We calculate the elastic constant C13, elastic constant C11 and longitudinal speed of sound of 15 crystals that contain fluorine with PBEsol in VASP and collect the values in the table below.

```
crystal      structure  C13 (GPa)  C11 (GPa)  longitudinal speed of sound (km/s)
CsNbF6             R-3        2.9       23.1                                 2.2
CsGaF4           I-4m2       12.2       32.8                                 2.6
LiPF6              R-3       15.2       38.6                                 4.0
AlF3              R-3c       28.8      110.1                                 6.3
CaHF            P4/nmm       31.9      111.8                                 6.7
BaSrNF             R3m       34.1      109.3                                 4.1
SrBrF           P4/nmm       36.1       83.8                                 4.0
BaClF           P4/nmm       38.6       78.3                                 4.0
PbBrF           P4/nmm       39.5       80.5                                 3.1
SrClF           P4/nmm       42.6       93.3                                 4.7
CaClF           P4/nmm       46.7      107.9                                 5.6
BaSrF4          P4/nmm       47.1      103.4                                 4.7
Sc3C2F           P-3m1       51.0      275.3                                 7.3
BaSrCu2S2F2       P4mm       54.6      132.6                                 4.7
LiMgAlF6          P312       58.7      162.7                                 7.1
```

A higher longitudinal speed of sound tends to go with a higher elastic constant C11. LiPF6 breaks the pattern relative to PbBrF. Its longitudinal speed of sound is higher (4.0 km/s against 3.1 km/s), and still its elastic constant C11 is lower (38.6 GPa against 80.5 GPa). The longitudinal speed of sound peaks at 7.3 km/s for Sc3C2F and bottoms out at 2.2 km/s for CsNbF6.